This table summarises the maximum zone-centre phonon frequency without LO shift and minimum optical phonon frequency of 9 crystals that contain oxygen. The values are not measured but were calculated with MACE-MPA-0+D3(BJ) in MACE 0.3.16.

| crystal | max. phonon at Γ, no LO shift (cm⁻¹) | min. optical phonon at Γ (cm⁻¹) |
|---|---|---|
| MgScGaO4 (R3m) | 634.36 | 115.2 |
| SrZn2O3 (Immm) | 538.65 | 84.6 |
| AlFeBi2O6 (R3) | 609.09 | 83.5 |
| LaScO3 (P-3m1) | 612.93 | 73.9 |
| Ba3Zr2SnO9 (P4/mmm) | 721.33 | 69.2 |
| Sr2ScBiO6 (R-3) | 700.46 | −44.5 |
| LuGaO3 (R-3c) | 708.37 | −127.1 |
| LaScO3 (I4/mcm) | 729.15 | −162.1 |
| CaSc2HfO6 (P4/mmm) | 833.86 | −257.5 |

In general, the maximum zone-centre phonon frequency without LO shift decreases as the minimum optical phonon frequency increases, although the correspondence is not strict. MgScGaO4 departs from this tendency. Its minimum optical phonon frequency is higher than that of AlFeBi2O6 (115.2 cm⁻¹ against 83.5 cm⁻¹), yet its maximum zone-centre phonon frequency without LO shift is higher (634.36 cm⁻¹ against 609.09 cm⁻¹). Negative values in the table of phonon frequencies should be read as imaginary frequencies. Their presence shows that the structure, as given, is not stable.